**Calculated degree of spin polarisation near the Fermi level, density of states near the Fermi level and net spin moment per atom of crystals that contain palladium**

Calculations with WC in FLEUR provide the degree of spin polarisation near the Fermi level, density of states near the Fermi level and net spin moment per atom of 16 crystals that contain palladium, which are set out in the table below. Structural relaxation had been performed earlier with PBEsol, and the resulting crystal structures were used as they were. It should be kept in mind that the mean atomic mass is determined by the formula and is not an outcome of the calculations. It should be kept in mind that such calculations do not establish whether every one of these crystals can be synthesised, and some are known only as hypothetical structures.

```json
[
  {"crystal": "Ni2PdPt", "structure": "R3m", "degree of spin polarisation (%)": 62.2, "DOS within 0.2 eV of the Fermi level (states/eV per atom)": 1.51, "net moment per atom (μB)": 0.48, "mean atomic mass (u)": 105},
  {"crystal": "Co4CuPdPt2", "structure": "P2/m", "degree of spin polarisation (%)": 68.3, "DOS within 0.2 eV of the Fermi level (states/eV per atom)": 1.09, "net moment per atom (μB)": 0.99, "mean atomic mass (u)": 99},
  {"crystal": "CoPd3", "structure": "P4/mmm", "degree of spin polarisation (%)": 58.1, "DOS within 0.2 eV of the Fermi level (states/eV per atom)": 1.56, "net moment per atom (μB)": 0.70, "mean atomic mass (u)": 95},
  {"crystal": "MnPd3", "structure": "Cu3Au type", "degree of spin polarisation (%)": 4.5, "DOS within 0.2 eV of the Fermi level (states/eV per atom)": 0.98, "net moment per atom (μB)": 1.09, "mean atomic mass (u)": 94},
  {"crystal": "Zr2FePd3", "structure": "R-3m", "degree of spin polarisation (%)": 35.8, "DOS within 0.2 eV of the Fermi level (states/eV per atom)": 1.10, "net moment per atom (μB)": 0.26, "mean atomic mass (u)": 93},
  {"crystal": "CoPd", "structure": "CsCl type", "degree of spin polarisation (%)": 87.4, "DOS within 0.2 eV of the Fermi level (states/eV per atom)": 1.60, "net moment per atom (μB)": 1.11, "mean atomic mass (u)": 83},
  {"crystal": "NdPd2Si2", "structure": "I4/mmm", "degree of spin polarisation (%)": 80.5, "DOS within 0.2 eV of the Fermi level (states/eV per atom)": 3.33, "net moment per atom (μB)": 0.67, "mean atomic mass (u)": 83},
  {"crystal": "CoNi2Pd3", "structure": "Amm2", "degree of spin polarisation (%)": 78.0, "DOS within 0.2 eV of the Fermi level (states/eV per atom)": 1.46, "net moment per atom (μB)": 0.73, "mean atomic mass (u)": 83},
  {"crystal": "Ni2Pd", "structure": "P6_3/mmc", "degree of spin polarisation (%)": 70.8, "DOS within 0.2 eV of the Fermi level (states/eV per atom)": 1.98, "net moment per atom (μB)": 0.50, "mean atomic mass (u)": 75},
  {"crystal": "Ni2Pd", "structure": "Immm", "degree of spin polarisation (%)": 80.3, "DOS within 0.2 eV of the Fermi level (states/eV per atom)": 1.60, "net moment per atom (μB)": 0.55, "mean atomic mass (u)": 75},
  {"crystal": "FeNiPd", "structure": "Imm2", "degree of spin polarisation (%)": 55.9, "DOS within 0.2 eV of the Fermi level (states/eV per atom)": 0.72, "net moment per atom (μB)": 1.25, "mean atomic mass (u)": 74},
  {"crystal": "Fe2Pd", "structure": "P6_3/mmc", "degree of spin polarisation (%)": 74.4, "DOS within 0.2 eV of the Fermi level (states/eV per atom)": 1.16, "net moment per atom (μB)": 1.96, "mean atomic mass (u)": 73},
  {"crystal": "Ni3Pd", "structure": "Cu3Au type", "degree of spin polarisation (%)": 76.3, "DOS within 0.2 eV of the Fermi level (states/eV per atom)": 1.61, "net moment per atom (μB)": 0.60, "mean atomic mass (u)": 71},
  {"crystal": "FeCo2Pd", "structure": "P4/mmm", "degree of spin polarisation (%)": 64.0, "DOS within 0.2 eV of the Fermi level (states/eV per atom)": 0.91, "net moment per atom (μB)": 1.60, "mean atomic mass (u)": 70},
  {"crystal": "Co3Pd3Si2Ge", "structure": "P-6", "degree of spin polarisation (%)": 46.8, "DOS within 0.2 eV of the Fermi level (states/eV per atom)": 0.90, "net moment per atom (μB)": 0.20, "mean atomic mass (u)": 69},
  {"crystal": "MnFeCoPd", "structure": "P4mm", "degree of spin polarisation (%)": 51.7, "DOS within 0.2 eV of the Fermi level (states/eV per atom)": 0.77, "net moment per atom (μB)": 2.11, "mean atomic mass (u)": 69}
]
```

Looking across the table, the density of states near the Fermi level is mostly higher where the degree of spin polarisation near the Fermi level is higher, even if this does not hold for every pair of crystals. The comparison between FeNiPd and MnPd3 does not fit this picture. The degree of spin polarisation near the Fermi level of FeNiPd is 55.9 %, higher than the 4.5 % of MnPd3, but the density of states near the Fermi level of FeNiPd is lower, at 0.72 states/eV per atom compared with 0.98 states/eV per atom. Although the degree of spin polarisation near the Fermi level of NdPd2Si2 (80.5 %) is almost identical to that of Ni2Pd (Immm) (80.3 %), the two differ markedly in density of states near the Fermi level, with 3.33 states/eV per atom against 1.60 states/eV per atom. The highest degree of spin polarisation near the Fermi level in the table is found for CoPd, namely 87.4 %, and the lowest for MnPd3, namely 4.5 %.